For 6 crystals that contain tungsten, the mean nearest-neighbour distance, effective electron mass and formation energy were calculated with PBE+D3(BJ). The calculations were performed with GPAW, and the results are collected in the table.

| crystal | structure | mean nearest-neighbour distance (Å) | electron mass (mₑ) | formation energy (eV/atom) |
|---|---|---|---|---|
| W2Mo2SeS7 | Pm | 2.4122 | 0.639 | −0.95 |
| W3MoS8 | P-6m2 | 2.4055 | 0.569 | −0.98 |
| W2TeSe3 | P2_1/m | 2.5650 | 0.559 | −0.43 |
| WSeS | P-6m2 | 2.4715 | 0.559 | −0.75 |
| W2SeS3 | P3m1 | 2.4297 | 0.497 | −0.86 |
| WMoTe2S2 | P3m1 | 2.5169 | 0.491 | −0.54 |

The formation energy is highest for W2TeSe3 (−0.43 eV/atom) and lowest for W3MoS8 (−0.98 eV/atom). The ranking by mean nearest-neighbour distance and the ranking by formation energy coincide exactly for all crystals in the table.